Films that contain indium compared by mean nearest-neighbour distance, minimum direct gap, surface energy and electron affinity

This table gives calculated values of the mean nearest-neighbour distance, minimum direct gap, surface energy and electron affinity for 8 films that contain indium, obtained with PBEsol in GPAW.

| crystal | crystal structure | film | mean nearest-neighbour distance (Å) | minimum direct gap (eV) | surface energy (J/m²) | electron affinity (eV) |
|---|---|---|---|---|---|---|
| AlInTeC(11-20) | R3m | 5.8 Å | 2.1589 | 0.4 | 0.9 | 4.370 |
| Al5InP6(010) | Cm | 5.9 Å | 2.3613 | 0.5 | 1.0 | 5.201 |
| GaInBAs3(11-20) | P3m1 | 5.8 Å | 2.2538 | 0.5 | 0.3 | 4.268 |
| InBP2(11-20) | P3m1 | 3.6 Å | 2.0291 | 0.8 | 0.2 | 4.476 |
| AlInAs2(11-20) | P3m1 | 16.6 Å | 2.4948 | 1.0 | 0.6 | 4.014 |
| InP(110) | zinc blende | 12.5 Å | 2.5234 | 1.1 | 0.7 | 4.126 |
| InCuSeS(11-20) | P3m1 | 4.0 Å | 2.3240 | 1.1 | 0.3 | 4.049 |
| AlIn2As3(100) | I-4m2 | 4.2 Å | 2.5053 | 1.6 | 0.5 | 3.688 |

AlIn2As3(100) has the largest minimum direct gap in the table (1.6 eV). The smallest minimum direct gap is found for AlInTeC(11-20) (0.4 eV). With some exceptions, the crystals with larger minimum direct gaps are those with smaller electron affinities. The tendency does not hold for Al5InP6(010) and AlInTeC(11-20). The minimum direct gap of Al5InP6(010), 0.5 eV, is larger than that of AlInTeC(11-20), 0.4 eV, but its electron affinity, 5.201 eV, is larger than the 4.370 eV of AlInTeC(11-20).